Minimum direct gap and electron affinity for a set of films that contain selenium

The minimum direct gap and electron affinity of 13 films that contain selenium are given in the table below. None of these values is measured: each was calculated with PBEsol in GPAW.

| crystal | crystal structure | film | minimum direct gap (eV) | electron affinity (eV) |
|---|---|---|---|---|
| Mg3Se2S(010) | Cmc2_1 | 10.8 Å | 2.72 | 3.53 |
| Mg2TeSe(11-20) | – | 9 Å, Se at the surface | 2.65 | 3.44 |
| CsInSe3(010) | P2_1/c | 11.8 Å | 1.59 | 3.12 |
| InTlSe2(101) | I4/mcm | 7.8 Å | 1.51 | 3.66 |
| ScTlSe2(11-20) | R-3m | 7.8 Å | 1.49 | 3.55 |
| ZnHgSeS(11-20) | R3m | 6.1 Å | 1.32 | 4.35 |
| GaCuSeS(010) | Cc | 11.5 Å | 1.07 | 4.19 |
| GeSnSeS(11-20) | R3m | 8.0 Å | 0.81 | 3.98 |
| Ge2SeS(010) | Cm | 5.8 Å | 0.75 | 4.22 |
| ZnHgSe2(100) | Pna2_1 | 14.3 Å | 0.73 | 4.75 |
| InCuSeS(11-20) | P3m1 | 8.0 Å | 0.56 | 4.57 |
| Pb4Se3S(110) | P4/mmm | 15.1 Å | 0.55 | 3.86 |
| MgSnPbSe3(11-20) | P3m1 | 6.2 Å | 0.43 | 4.18 |

Broadly speaking, the minimum direct gap falls as the electron affinity rises, though there are some exceptions. ZnHgSeS(11-20) and Pb4Se3S(110) are a case where the tendency fails, since ZnHgSeS(11-20) has the larger electron affinity (4.35 eV compared with 3.86 eV) but a minimum direct gap that is larger (1.32 eV compared with 0.55 eV). A further exception is found with ZnHgSe2(100) and MgSnPbSe3(11-20). Here ZnHgSe2(100) has the larger electron affinity (4.75 eV against 4.18 eV), yet its minimum direct gap is larger than that of MgSnPbSe3(11-20) (0.73 eV against 0.43 eV). With nearly equal electron affinity, 3.53 eV for Mg3Se2S(010) and 3.55 eV for ScTlSe2(11-20), the two crystals still have a clearly different minimum direct gap, 2.72 eV and 1.49 eV. Of the crystals in the table, Mg3Se2S(010) has the largest minimum direct gap (2.72 eV) and MgSnPbSe3(11-20) has the smallest minimum direct gap (0.43 eV). The mean minimum direct gap is 1.93 eV for the 3 crystals that contain magnesium and 1.04 eV for all the others.